Films with (010) faces: surface energy, mean nearest-neighbour distance and ionisation energy

The following table gives calculated values of surface energy, mean nearest-neighbour distance and ionisation energy for 16 films with (010) faces. All calculations used LDA and were run in CP2K 2026.2.

\begin{tabular}{lrrrrr}
\hline
crystal & crystal structure & film & surface energy (J/m²) & mean nearest-neighbour distance (Å) & ionisation energy (eV) \\
\hline
GeSnS2(010) & Cm & 5.9 Å & 0.506 & 2.4043 & 4.534 \\
AlIn2SbP2(010) & Imm2 & 4.3 Å & 0.622 & 2.4467 & 4.706 \\
SnPb4Se5(010) & R-3m & 4.3 Å & 0.344 & 2.7554 & 4.863 \\
Ge2TeS(010) & Cm & 6.0 Å & 0.513 & 2.4663 & 4.957 \\
Al5SbAs2P2(010) & Imm2 & 4.0 Å & 0.762 & 2.3548 & 5.082 \\
Al2In2BAs5(010) & Cm & 6.0 Å & 0.786 & 2.3183 & 5.142 \\
AlGa2As3(010) & Imm2 & 12.1 Å & 0.791 & 2.4190 & 5.157 \\
In2IBr(010) & Amm2 & 7.0 Å & 0.280 & 2.9533 & 5.209 \\
GaIn2P3(010) & Imm2 & 12.1 Å & 0.833 & 2.4086 & 5.212 \\
Cd2HgTe2S(010) & Imm2 & 6.7 Å & 0.349 & 2.6304 & 5.247 \\
Zn3Hg2SeS4(010) & Imm2 & 7.9 Å & 0.480 & 2.3224 & 5.377 \\
MgZn2CdO4(010) & Amm2 & 7.9 Å & 2.700 & 1.9016 & 5.844 \\
Ge2SnN4(010) & P2\_1/m & 8.0 Å & 2.089 & 1.8079 & 5.988 \\
NaNO2(010) & Imm2 & 10.8 Å & 0.534 & 1.5254 & 6.438 \\
SnSiO4(010) & Cmmm & 6.4 Å & 1.304 & 1.8266 & 7.997 \\
TiO2(010) & Pbca & 9.3 Å & 1.330 & 1.8350 & 8.187 \\
\hline
\end{tabular}

Reading down the mean nearest-neighbour distance column, the largest value is that of In2IBr(010), 2.9533 Å, and the smallest value is that of NaNO2(010), 1.5254 Å. The surface energy and the mean nearest-neighbour distance tend to run in opposite directions: where the surface energy is higher, the mean nearest-neighbour distance is usually smaller. An exception: GaIn2P3(010) has a higher surface energy than NaNO2(010) (0.833 J/m² and 0.534 J/m²), but the mean nearest-neighbour distance of GaIn2P3(010), 2.4086 Å, is larger than that of NaNO2(010), 1.5254 Å. Another counterexample follows from the values for AlIn2SbP2(010) and Zn3Hg2SeS4(010). The surface energy is 0.622 J/m² for AlIn2SbP2(010) and 0.480 J/m² for Zn3Hg2SeS4(010), and the mean nearest-neighbour distance is 2.4467 Å for AlIn2SbP2(010) and 2.3224 Å for Zn3Hg2SeS4(010), so AlIn2SbP2(010) has the higher surface energy but its mean nearest-neighbour distance is larger.